The table lists the calculated product of resistivity and mean free path, density of states near the Fermi level and Drude plasma energy of 9 crystals with the Heusler structure, obtained with PBE in Quantum ESPRESSO.

```
crystal  resistivity × mean free path (×10⁻¹⁶ Ω m²)  DOS within 0.2 eV of the Fermi level (states/eV per atom)  Drude plasma energy (eV)
LiMg2Ga                                      18.704                                                       0.28                       4.4
LiMg2Tl                                      17.856                                                       0.32                       4.9
Al2RhIr                                      16.816                                                       0.32                       4.7
ScInAg2                                      14.797                                                       0.41                       4.6
LiMg2Zn                                      12.069                                                       0.26                       6.8
ScInPd2                                      10.112                                                       0.51                       5.7
LiPd2Ge                                       8.105                                                       0.46                       6.8
Al2NiW                                        7.389                                                       0.83                       5.6
TiTaMo2                                       5.046                                                       1.21                       7.7
```

The density of states near the Fermi level broadly runs against the product of resistivity and mean free path: crystals whose product of resistivity and mean free path is larger mostly have a lower density of states near the Fermi level. The tendency does not hold for LiMg2Tl and LiMg2Zn: the product of resistivity and mean free path of LiMg2Tl is larger (17.856 ×10⁻¹⁶ Ω m² against 12.069 ×10⁻¹⁶ Ω m²), while its density of states near the Fermi level is higher (0.32 states/eV per atom against 0.26 states/eV per atom).